In this example we look at 14 crystals of space group Pnma. For each of them the table gives the maximum zone-centre phonon frequency without LO shift, static permittivity and band gap, all calculated with PBEsol using the unnamed code. With PBEsol, the calculated band gaps are usually somewhat below the measured ones.

```
crystal  max. phonon at Γ, no LO shift (cm⁻¹)  static relative permittivity  band gap (eV)
BiBrO                                     475                          24.7          2.642
ThO2                                      595                          35.7          3.418
YTa3O9                                    893                          39.0          2.804
BaCl2                                     204                          10.4          4.880
HfO2                                      690                          25.8          3.291
BaH2                                      967                          10.6          2.502
LuTa3O9                                   894                          38.8          2.774
CaH2                                     1140                          10.8          2.808
MgH2                                     1233                          23.1          1.715
BaBr2                                     133                          10.9          4.112
YAlO3                                     716                          17.1          5.654
SrH2                                     1059                          10.0          2.857
BaF2                                      335                          12.2          7.057
CaF2                                      418                          12.0          7.707
```

As a rule of thumb for this table, a larger band gap mostly comes with a lower maximum zone-centre phonon frequency without LO shift, even if not every pair of crystals follows it. Not every pair follows the trend, however. SrH2 has a larger band gap than BiBrO, with 2.857 eV compared with 2.642 eV, but its maximum zone-centre phonon frequency without LO shift of 1059 cm⁻¹ is higher than the 475 cm⁻¹ of BiBrO. We see the same kind of exception when we compare CaF2 with BaBr2. The band gap of CaF2 is larger, 7.707 eV rather than 4.112 eV, but its maximum zone-centre phonon frequency without LO shift is higher, with 418 cm⁻¹ for CaF2 and 133 cm⁻¹ for BaBr2. If we sort the table by maximum zone-centre phonon frequency without LO shift, MgH2 comes out on top with 1233 cm⁻¹, and BaBr2 sits at the bottom with 133 cm⁻¹.